## Table of formation energy and maximum atomic spin moment for crystals of space group P4/mmm

This entry gives the calculated formation energy and maximum atomic spin moment for 9 crystals of space group P4/mmm, obtained with PBE in VASP.

| crystal | formation energy (eV/atom) | max. spin moment of an atom (μB) |
|---|---|---|
| Ca4Mn2Al2O11 | -2.559 | 2.6 |
| LaFeSO2 | -1.707 | 2.8 |
| Ba2CoNiO5 | -1.691 | 2.4 |
| Zr2Ga8Co | -0.437 | 0.0 |
| VAl2Ni9 | -0.396 | 0.0 |
| Fe9CoPt2 | -0.062 | 2.8 |
| Mn2NiAu | -0.012 | 3.7 |
| Cr5Pd15C | 0.010 | 3.4 |
| Cr2FeSnC | 0.040 | 1.4 |

The table places Cr2FeSnC at the top in formation energy with 0.040 eV/atom and Ca4Mn2Al2O11 at the bottom with -2.559 eV/atom. No clear pattern connects the maximum atomic spin moments in this table with the formation energies. Averaged over the 3 crystals that contain oxygen, the formation energy is -1.986 eV/atom. The remaining crystals average -0.143 eV/atom. The calculations leave open whether all of these crystals can be made, and some of them exist only on paper.